### Calculated density of states near the Fermi level and work function of films with (10-10) faces

For 6 films with (10-10) faces, the density of states near the Fermi level and work function were calculated with rev-vdW-DF2. The calculations were performed with VASP, and the results are collected in the table. Structural relaxation was carried out with PBE before the calculations reported here.

\begin{tabular}{lrrrr}
\hline
crystal & crystal structure & film & DOS within 0.2 eV of the Fermi level (states/eV per atom) & work function (eV) \\
\hline
MnBi(10-10) & NiAs type & 14.9 Å & 0.52 & 4.5 \\
Sc2VN3(10-10) & – & 8 Å, Sc at the surface & 0.48 & 3.3 \\
NbN(10-10) & NiAs type & 7.8 Å & 0.48 & 3.9 \\
TaNb2N3(10-10) & – & 8 Å, Ta at the surface & 0.48 & 4.2 \\
Lu2Sc4V3N9(10-10) & – & 8 Å, Lu at the surface & 0.40 & 3.6 \\
PdTe2(10-10) & CdI2 type & 7.1 Å & 0.26 & 5.0 \\
\hline
\end{tabular}

The largest work function in the table is found for PdTe2(10-10), at 5.0 eV, and the smallest for Sc2VN3(10-10), at 3.3 eV. The density of states near the Fermi level does not follow the work function in any clear way for these crystals.